# Table of ionisation energy and mean nearest-neighbour distance for sheets that contain boron

The table lists the ionisation energy and mean nearest-neighbour distance of 8 sheets that contain boron. I calculated all values with LDA in Quantum ESPRESSO 7.5.

| crystal | form | ionisation energy (eV) | mean nearest-neighbour distance (Å) |
|---|---|---|---|
| BN | turned 180°, B over B | 6.12 | 1.4363 |
| AlBN2 | single layer | 5.51 | 1.5256 |
| InB2N3 | single layer | 5.55 | 1.5503 |
| B2AsN | single layer | 5.36 | 1.5850 |
| B2SbN | single layer | 4.71 | 1.6377 |
| BP | single layer | 5.28 | 1.8362 |
| BAs | 2 layers | 5.19 | 1.9345 |
| BSb | single layer | 4.70 | 2.1206 |

Where the mean nearest-neighbour distance is larger, the ionisation energy is mostly lower. InB2N3 does not follow this: its mean nearest-neighbour distance is larger than that of AlBN2 (1.5503 Å against 1.5256 Å), yet its ionisation energy is higher (5.55 eV against 5.51 eV). In this set, BSb has the largest mean nearest-neighbour distance and BN the smallest mean nearest-neighbour distance, with values of 2.1206 Å and 1.4363 Å.